## Mean nearest-neighbour distance and density calculated for crystals of three elements

The following table reports calculated mean nearest-neighbour distance and density for 13 crystals of three elements, obtained with PBEsol in VASP. The column for the mean atomic mass contains values derived from the chemical formulae, not from the calculations.

```
crystal	structure	mean atomic mass (u)	mean nearest-neighbour distance (Å)	density (g/cm³)
Li8TeS3	Pm-3m	23	2.5154	2.30
NaCrF4	Cmmm	25	1.9525	3.29
Na3AgO2	R-3m	35	2.0838	2.95
V5SnN6	C2/m	38	2.0152	6.89
Ge3SnO8	C222	39	1.9107	5.69
Si6GeSn	P3m1	45	2.3929	3.40
Zr2N2O	Pm	45	2.1999	6.80
VCoSi	Amm2	46	2.3763	6.69
Ga3AsN2	Cmc2_1	52	2.0478	6.03
Si5GeSb8	Cc	85	2.6140	4.96
Ge2SnTe3	P-3m1	108	2.9908	6.53
CoCuPt2	R-3m	128	2.6131	16.09
Pb3BiN	Pm-3m	169	2.7224	11.03
```

In general, the mean atomic mass increases with the density, so that a higher density mostly goes along with a higher mean atomic mass. For V5SnN6 and Si5GeSb8 the trend is reversed: V5SnN6 has the higher density of the two (6.89 g/cm³ against 4.96 g/cm³), while its mean atomic mass is lower (38 u against 85 u). The lower density of Si5GeSb8 despite its heavier atoms follows from the room they occupy: the volume per atom is 28.375 Å³, against 9.191 Å³ for V5SnN6. As density equals the mean atomic mass divided by the volume per atom, the larger volume outweighs the larger mass.